The table below lists the maximum atomic spin moment and density of states near the Fermi level of 6 point defects in crystals that contain oxygen, as calculated with PBEsol in SIESTA. The structures used here are those obtained from a previous relaxation with PBE.

| crystal | crystal structure | defect | max. spin moment of an atom (μB) | DOS within 0.4 eV of the Fermi level (states/eV per atom) |
|---|---|---|---|---|
| CdFeO2 | R-3m | O vacancy, cell of 27 atoms | 3.8 | 0.50 |
| Zn5CoO6 | Cm | O vacancy (site 2 of 6), cell of 35 atoms | 2.6 | 0.20 |
| MnCrO4 | Cmmm | Mn-on-Cr antisite, cell of 24 atoms | 2.5 | 0.35 |
| LiCo2O4 | P2/m | Co vacancy (site 1 of 2), cell of 27 atoms | 0.7 | 0.54 |
| Cu4O3 | I4_1/amd | O vacancy (site 1 of 2), cell of 27 atoms | 0.1 | 0.49 |
| Be3CuO4 | Amm2 | N-doped, cell of 32 atoms | 0.0 | 0.47 |

Comparing the density of states near the Fermi level with the maximum atomic spin moment across the table reveals no consistent pattern. The maximum atomic spin moment ranges from 0.0 μB for N-doped Be3CuO4 to 3.8 μB for the O vacancy in CdFeO2.